We calculated the mean nearest-neighbour distance and Fermi velocity of 9 crystals of space group R-3m with HSE06, using the unnamed code. The table shows the results.

```
crystal  mean nearest-neighbour distance (Å)  mean Fermi velocity (×10⁵ m/s)
InCuSe2                               2.7162                           3.858
V2GaC                                 2.1721                           4.464
CuAuO2                                1.9076                           4.784
Ti2AlC                                2.2920                           5.972
InCd2N                                2.5453                           6.786
ScTiN2                                2.1456                           7.190
LaHfN2                                2.3505                           8.522
ScHfN2                                2.2458                           9.842
YHfN2                                 2.3037                          10.337
```

The Fermi velocity does not follow the mean nearest-neighbour distance in any clear way for these crystals. On average, the Fermi velocity is 9.567 ×10⁵ m/s for the 3 crystals that contain hafnium and 5.509 ×10⁵ m/s for the rest.